### Change in volume per atom and maximum gap near the Fermi level across a set of point defects in crystals that contain tungsten

The table gives calculated values of the change in volume per atom and maximum gap near the Fermi level for 14 point defects in crystals that contain tungsten. The calculations were done in VASP 6.6.1 with r2SCAN+rVV10.

| crystal | crystal structure | defect | change in volume (%) | max. gap near the Fermi level (eV) |
|---|---|---|---|---|
| WSeS | P-6m2 | Sb-doped, cell of 24 atoms | 2.2 | 0.9 |
| WSe2 | P6_3/mmc | Pt-doped, cell of 24 atoms | 2.1 | 0.4 |
| W2Te2SeS | P3m1 | Br-doped, cell of 24 atoms | 1.2 | 0.5 |
| W3MoSe8 | Pmm2 | 12.5% Br | 0.9 | 0.4 |
| W4TeSe7 | P3m1 | Sb-doped, cell of 36 atoms | 0.6 | 0.4 |
| W2SeS3 | P3m1 | 12.5% Ta | 0.5 | 0.5 |
| WMoSe2S2 | P3m1 | Ta-doped, cell of 24 atoms | 0.5 | 0.5 |
| WMoTeSe3 | P3m1 | Ta-doped, cell of 24 atoms | 0.4 | 0.6 |
| WTeSe | P-6m2 | Mo-doped, cell of 24 atoms | 0.0 | 0.7 |
| WTe2 | P6_3/mmc | Ge-doped, cell of 24 atoms | −0.2 | 0.5 |
| W2TeSe3 | P3m1 | 16.7% Sb | −0.3 | 0.9 |
| WMo3Te7Se | P3m1 | Cr-doped, cell of 48 atoms | −0.3 | 0.6 |
| W3MoTe8 | P-6m2 | 4.17% As | −1.4 | 0.4 |
| W4TeSe3S4 | Pm | 25% Cr | −2.2 | 0.3 |

Sb-doped WSeS has the largest change in volume per atom in the table (2.2 %), while the smallest change in volume per atom belongs to W4TeSe3S4 with 25% Cr (−2.2 %). For this set of crystals, the maximum gap near the Fermi level does not follow the change in volume per atom in any obvious way. The mean change in volume per atom is −0.2 % for the 9 crystals that contain tellurium and 1.2 % for the others.